For 15 crystals that contain silicon, the Debye temperature and bulk modulus were calculated with PET-MAD-S 1.6 in UPET and are given in the table. A calculated result does not prove that a crystal can be made. Some of the crystals in this set exist only on paper.

\begin{tabular}{lrr}
\hline
crystal & elastic Debye temperature (K) & bulk modulus (GPa) \\
\hline
Si11Pb (Cm) & 453.0 & 78.11 \\
Si3GeSn2N8 (R3m) & 784.3 & 237.20 \\
Si2GeSnC2 (P3m1) & 529.1 & 124.12 \\
W2MoSi3Ge3 (Cm) & 528.9 & 185.86 \\
Zr3Si3N8 (R3) & 619.2 & 167.22 \\
Si6SnC7 (R3m) & 916.8 & 196.57 \\
Zr5SiN6 (C2/m) & 644.6 & 214.67 \\
Si3SnC4 (Pmm2) & 844.8 & 191.93 \\
Si4SnC5 (P3m1) & 866.4 & 195.56 \\
ZrSiC2 (P6\_3mc) & 551.6 & 158.32 \\
TiTaSi2 (Pmmm) & 406.8 & 147.41 \\
Hf6AlSiC4 (P-6m2) & 433.5 & 158.21 \\
ZnSiN2 (R-3m) & 721.1 & 249.26 \\
ZrVSi2 (Pmmm) & 454.8 & 129.34 \\
Si2GeSnC2 (I-4m2) & 550.8 & 130.38 \\
\hline
\end{tabular}

ZnSiN2 has the highest bulk modulus in the set, 249.26 GPa, while Si11Pb has the lowest bulk modulus, 78.11 GPa. The Debye temperature and the bulk modulus tend to rise together across the table.

An exception appears when Si2GeSnC2 (P3m1) is compared with Hf6AlSiC4. With a Debye temperature of 529.1 K against 433.5 K, Si2GeSnC2 (P3m1) has the higher Debye temperature, while its bulk modulus (124.12 GPa) is lower than that of Hf6AlSiC4 (158.21 GPa). The 4 crystals that contain nitrogen have a mean bulk modulus of 217.09 GPa. The others have a mean bulk modulus of 154.16 GPa.